Listed below are 8 crystals that contain aluminium with their band gaps, as obtained from PW91 calculations in FLEUR MaX-R8.1. Relaxed structures from PBEsol served as input for the calculations reported here. Unlike the other columns, the mean atomic mass is determined by the composition alone and does not come from the calculations.

| crystal | band gap (eV) | mean atomic mass (u) |
|---|---|---|
| YAl5N6 (P2/m) | 2.0 | 25.7 |
| Al2InAsP2 (P3m1) | 1.4 | 50.9 |
| YSc2Al3N6 (P2/m) | 0.8 | 28.7 |
| AlGaSbAs (P3m1) | 0.3 | 73.3 |
| TiAlC2 (R-3m) | 0.0 | 24.7 |
| AlC (P6_3/mmc) | 0.0 | 19.5 |
| AlGa2InSe6 (R3) | 0.0 | 75.5 |
| Mn2ZnAl (P4/mmm) | 0.0 | 50.6 |

The band gap and the mean atomic mass appear to be unrelated for the crystals listed here.

Band gaps obtained with PW91 are, as a rule, smaller than measured band gaps.